**Crystals of space group R-3m: formation energies**

We ran RPA@r2SCAN in VASP 6.6.1 on 18 crystals of space group R-3m. What came out is the formation energies you see in the table. The geometries here were relaxed with HSE06 first. These calculations used them as they were. The mean atomic mass is just the formula, worked out. No calculation needed.

```
crystal,mean atomic mass (u),formation energy (eV/atom)
NbAuN2,79.47,-0.277
CuScO2,35.12,-2.636
GaCuS2,49.35,-0.603
GaCuO2,41.32,-1.582
AlCuO2,30.63,-2.374
ScAgO2,46.21,-2.493
AlCuS2,38.66,-1.019
CdCN2,38.11,0.109
KGaO2,35.20,-1.955
Mg3ZnC4N8,18.65,-0.500
GaHO2,25.68,-0.743
HgCN2,60.15,0.619
LiNbN2,31.96,-0.741
Li4BrN,20.28,-0.931
InAgO2,63.67,-1.245
SrCN2,31.91,-0.876
MgCN2,16.08,-0.668
MgGeN2,31.24,0.055
```

The formation energy runs from -2.636 eV/atom for CuScO2 up to 0.619 eV/atom for HgCN2. Sort by the formation energy and look at the mean atomic mass. It jumps around. No clear relation. Average the formation energy over the 7 crystals that contain oxygen. You get -1.861 eV/atom. Over the rest, -0.439 eV/atom.